This table gives the volume per atom, density, density of states near the Fermi level and band gap of 18 crystals that contain zinc. The figures were calculated, using optB88-vdW within SIESTA.

```
crystal    structure  volume per atom (Å³)  density (g/cm³)  DOS within 0.2 eV of the Fermi level (states/eV per atom)  band gap (eV)
Na6ZnSb2        C2/m                28.221            2.921                                                      0.288            0.0
Na6ZnSn2        C2/m                28.154            2.888                                                      0.106            0.0
ZnSnSe2         Imma                27.760            5.115                                                      0.188            0.0
Na6ZnGe2        C2/m                24.958            2.577                                                      0.084            0.0
CaZnSn2       P4/mmm                24.565            5.795                                                      0.452            0.0
ZnCu2Cl6        C2/m                20.189            3.703                                                      0.877            0.0
Zn4As2S       P4/mmm                19.955            5.271                                                      0.276            0.0
ZrZn       CsCl type                18.309            7.102                                                      0.315            0.0
LaZn5         P6/mmm                17.709            7.279                                                      0.413            0.0
CaZn5         P6/mmm                16.866            6.022                                                      0.343            0.0
ZnCdSn2O4     P4/mmm                14.572            6.826                                                      0.182            0.0
SrZnO2        P4/mmm                14.171            5.419                                                      0.064            0.0
Zn2PbO4         Cmmm                13.249            7.197                                                      0.163            0.0
MnZn       CsCl type                13.118            7.615                                                      0.586            0.0
ZnCu       CsCl type                12.899            8.298                                                      0.244            0.0
TiZnNi2         Pmmm                12.598            7.600                                                      0.813            0.0
ZnSiN2         P-6m2                11.932            4.226                                                      0.280            0.0
ZnNi       CsCl type                11.901            8.656                                                      0.580            0.0
```

The highest density in the table belongs to ZnNi, at 8.656 g/cm³, and the lowest to Na6ZnGe2, at 2.577 g/cm³. There is a tendency, rather than a strict rule, for a larger volume per atom to accompany a lower density. One case running against this is LaZn5, whose volume per atom (17.709 Å³) exceeds that of ZnSiN2 (11.932 Å³) while its density (7.279 g/cm³) is higher than that of ZnSiN2 (4.226 g/cm³). Although LaZn5 has the larger volume per atom, it is denser than ZnSiN2. The reason lies entirely in the mass: the mean atomic mass is 77.63 u for LaZn5 against 30.37 u for ZnSiN2, and density is mean atomic mass divided by volume per atom. The crystals Na6ZnGe2 and CaZnSn2 have nearly the same volume per atom (24.958 Å³ and 24.565 Å³) but clearly different densities (2.577 g/cm³ and 5.795 g/cm³). The mean density is 2.795 g/cm³ among the 3 crystals that contain sodium and 6.408 g/cm³ among those that do not.